What follows are the calculated change in volume per atom and maximum gap near the Fermi level of 8 fluorine-doped crystals. The method was PBE, and the program was Quantum ESPRESSO 7.5.

| crystal | crystal structure | defect | change in volume (%) | max. gap near the Fermi level (eV) |
|---|---|---|---|---|
| SiSn3O8 | R-3 | F-doped, cell of 24 atoms | 7.05 | 0.3 |
| SiPbO3 | cubic perovskite | F-doped, cell of 40 atoms | 2.94 | 1.1 |
| ZnO | rock salt | F-doped, cell of 32 atoms | 2.33 | 0.4 |
| MgZnO2 | P-6m2 | F-doped, cell of 32 atoms | 2.06 | 1.1 |
| TiO2 | I4_1/amd | F-doped, +2.4% biaxial strain in the (001) plane, cell of 30 atoms | 0.29 | 2.1 |
| W3MoO12 | Pmm2 | F-doped, cell of 32 atoms | -0.09 | 0.5 |
| PbTiO3 | P4mm | F-doped, cell of 30 atoms | -0.44 | 2.2 |
| SrS | rock salt | F-doped, cell of 32 atoms | -1.32 | 2.6 |

- At the top of the change in volume per atom scale sits F-doped SiSn3O8, with 7.05 %. At the bottom sits F-doped SrS, with -1.32 %.
- In most cases, the crystals with the larger maximum gap near the Fermi level show the smaller change in volume per atom.
- The tendency does not hold for F-doped SiPbO3 and F-doped W3MoO12. Of the two, F-doped SiPbO3 has the larger maximum gap near the Fermi level, at 1.1 eV compared with 0.5 eV. But its change in volume per atom of 2.94 % is larger than the -0.09 % of F-doped W3MoO12.